Take 11 sulfur vacancies in crystals that contain sulfur. Their defect formation energy and maximum gap near the Fermi level, as listed below, were obtained from PBEsol calculations in GPAW 26.7.0.

\begin{tabular}{lrrrr}
\hline
crystal & crystal structure & defect & defect formation energy (eV) & max. gap near the Fermi level (eV) \\
\hline
SnS2 & – & S vacancy, sheet, cell of 35 atoms & 1.162 & 0.657 \\
Sb2Te2S & – & S vacancy, sheet, cell of 34 atoms & 1.369 & 0.400 \\
CdHgSeS & Pmm2 & S vacancy, cell of 31 atoms & 1.948 & 0.897 \\
Ge2SeS & – & S vacancy, sheet, cell of 35 atoms & 2.155 & 0.572 \\
PtS2 & – & S vacancy, sheet, cell of 35 atoms & 2.167 & 0.759 \\
CdPbSeS & R3m & S vacancy, cell of 27 atoms & 2.173 & 0.338 \\
Cd5HgS6 & Pm & S vacancy (site 4 of 6), cell of 23 atoms & 2.285 & 1.317 \\
LiGaS2 & Pmn2\_1 & S vacancy (next to 3 Ga and 1 Li), cell of 31 atoms & 2.900 & 1.571 \\
Cd3HgS4 & P3m1 & S vacancy (site 3 of 4), cell of 31 atoms & 2.949 & 0.995 \\
MgZn3S4 & P3m1 & S vacancy (site 1 of 4), cell of 31 atoms & 3.798 & 1.664 \\
Zn3SeS2 & P3m1 & S vacancy (site 2 of 4), cell of 35 atoms & 3.809 & 1.427 \\
\hline
\end{tabular}

In the table, the S vacancy in MgZn3S4 has the largest maximum gap near the Fermi level. That value is 1.664 eV. At the other end sits the S vacancy in CdPbSeS, with 0.338 eV. The maximum gap near the Fermi level and the defect formation energy tend to move together. A larger maximum gap near the Fermi level usually comes with a higher defect formation energy. There can be exceptions. Not every pair follows this. For the S vacancy in SnS2, the maximum gap near the Fermi level is 0.657 eV, above the 0.338 eV of the S vacancy in CdPbSeS. But the defect formation energy of the S vacancy in SnS2 is 1.162 eV, which is lower than the 2.173 eV of the S vacancy in CdPbSeS. These are neutral defects. Their energies count atoms as exchanged with the pure elements.